The table below lists formation energy and volume per atom for 11 crystals that contain germanium, calculated with PET-OMat-S in UPET 0.3.1.

| crystal | structure | formation energy (eV/atom) | volume per atom (Å³) |
|---|---|---|---|
| Si2GeN4 | Pm | −0.79 | 11.289 |
| Ni4SiGe | Pmn2_1 | −0.42 | 11.443 |
| Fe2SiGe | P2_1 | −0.27 | 11.780 |
| Si6GeC5 | Pm | 0.31 | 12.454 |
| Si3Ge2C3 | Cmm2 | 0.34 | 13.549 |
| LiGe | I4_1/amd | −0.28 | 16.096 |
| CdGeN2 | R-3m | 0.69 | 16.909 |
| ZnGeS2 | R-3m | −0.35 | 18.367 |
| LaPtGe | I4_1md | −1.10 | 23.437 |
| Au2Ge2Te5 | P-3m1 | −0.07 | 26.088 |
| SiGeSn2 | Imm2 | 0.10 | 28.943 |

The volume per atom of SiGeSn2 is the largest in the set (28.943 Å³), and that of Si2GeN4 is the smallest (11.289 Å³). I see no consistent connection between volume per atom and formation energy in these data.